For each of 9 point defects in crystals that contain nitrogen, the table shows the density of states near the Fermi level, change in volume per atom and distance to the site's neighbours. These are calculated values (PBE, Quantum ESPRESSO).

| crystal | crystal structure | defect | DOS within 0.4 eV of the Fermi level (states/eV per atom) | change in volume (%) | mean distance to neighbours (Å) |
|---|---|---|---|---|---|
| Ba3N | P6_3/mcm | 16.7% Ca | 0.87 | -6.0 | 2.40 |
| TiMoN | I-4m2 | 10% C, +0.8% biaxial strain in the (001) plane | 0.67 | 0.7 | 2.11 |
| TiNb3C2N2 | P3m1 | 5.56% Hf | 0.54 | 0.5 | 2.29 |
| Zr3Ti4NbN8 | Pm | 6.25% S | 0.39 | 3.5 | 2.45 |
| Ta6CN2 | P-31m | O-doped, cell of 27 atoms | 0.35 | 0.2 | 2.21 |
| Zr2HfTiN4 | Cmmm | 25% C | 0.32 | 1.6 | 2.25 |
| Zr2Hf2CN3 | R3m | 16.7% O | 0.32 | 0.1 | 2.33 |
| Hf3TiN4 | R-3m | 25% C | 0.31 | 2.0 | 2.27 |
| TaNb2N3 | P-6m2 | Sb-doped, cell of 24 atoms | 0.16 | 2.1 | 2.39 |

Sorting by change in volume per atom leaves the distance to the site's neighbours scattered without a visible pattern. The largest distance to the site's neighbours belongs to Zr3Ti4NbN8 with 6.25% S (2.45 Å), the smallest distance to the site's neighbours to TiMoN with 10% C (2.11 Å). The 3 crystals that contain niobium have a mean distance to the site's neighbours of 2.38 Å, the rest one of 2.26 Å.